## Minimum direct gap and energy above the bulk of sheets that contain tellurium

This table gives calculated values of the minimum direct gap and energy above the bulk for 16 sheets that contain tellurium, obtained with rVV10 in Quantum ESPRESSO.

| crystal | form | minimum direct gap (eV) | energy above the bulk (J/m²) |
|---|---|---|---|
| MoTeS | single layer | 1.331 | 0.58 |
| Sc2TeSe2 | single layer | 1.319 | 0.34 |
| PbBi2Te4 | single layer | 1.207 | 0.44 |
| YSiTe3 | single layer | 1.053 | 0.34 |
| GeSnBi4Te8 | single layer | 0.968 | 0.41 |
| WTe2 | 3 layers | 0.927 | 0.49 |
| WMoTe4 | 3 layers | 0.887 | 0.48 |
| SnSb2Te4 | single layer | 0.855 | 0.44 |
| WTeSe | 2 layers | 0.695 | 0.54 |
| InGeBiTe4 | single layer | 0.674 | 0.46 |
| GeBi2Te4 | 2 layers | 0.585 | 0.44 |
| GeSb2Te4 | single layer | 0.504 | 0.47 |
| GeSb2Te2Se2 | single layer | 0.486 | 0.60 |
| PbAs2Te2Se2 | 2 layers | 0.475 | 0.45 |
| SnSb2Te2Se2 | single layer | 0.472 | 0.51 |
| SiPbTeC | 2 layers | 0.379 | 0.28 |

No crystal in the table exceeds the minimum direct gap of MoTeS, which is 1.331 eV, and none falls below that of SiPbTeC, which is 0.379 eV. In this set of crystals, minimum direct gap and energy above the bulk appear to be unrelated. The minimum direct gap hardly differs between MoTeS and Sc2TeSe2, 1.331 eV against 1.319 eV, whereas the energy above the bulk differs clearly, 0.58 J/m² against 0.34 J/m².